## Crystals of space group C2: Poisson's ratio, Debye temperature and bulk modulus

Included here are 10 crystals of space group C2, each with its Poisson's ratio, Debye temperature and bulk modulus. The calculations were carried out in UPET at the PET-MAD-S 1.6 level.

| crystal | Poisson's ratio | elastic Debye temperature (K) | bulk modulus (GPa) |
|---|---|---|---|
| Sc6GaInN8 | 0.226 | 740.48 | 197.69 |
| Ga4N3F3 | 0.301 | 515.30 | 149.08 |
| TiWBi2O8 | 0.317 | 336.23 | 111.84 |
| Al2In2Se3S3 | 0.332 | 302.89 | 80.38 |
| Ga2Cu2TeS3 | 0.307 | 303.66 | 69.98 |
| Al3In4As7 | 0.281 | 284.11 | 60.88 |
| Cd2Sn2AsP3 | 0.310 | 255.02 | 59.43 |
| Cu3AgHg2Sn2Te8 | 0.340 | 168.25 | 45.63 |
| Cd2Hg3Te4Se | 0.358 | 139.06 | 39.93 |
| Mg4CdHg5Te10 | 0.371 | 137.86 | 37.87 |

As a rule, though not without exception, a higher Poisson's ratio is accompanied by a lower Debye temperature in this set. TiWBi2O8 and Al3In4As7 go against this tendency. The Poisson's ratio of TiWBi2O8 is higher (0.317 compared with 0.281), but its Debye temperature, at 336.23 K, is higher than the 284.11 K of Al3In4As7. Across the set, Poisson's ratio ranges from 0.226 for Sc6GaInN8 to 0.371 for Mg4CdHg5Te10. The 3 crystals that contain mercury have a mean Poisson's ratio of 0.356. For the remaining entries the mean is 0.296.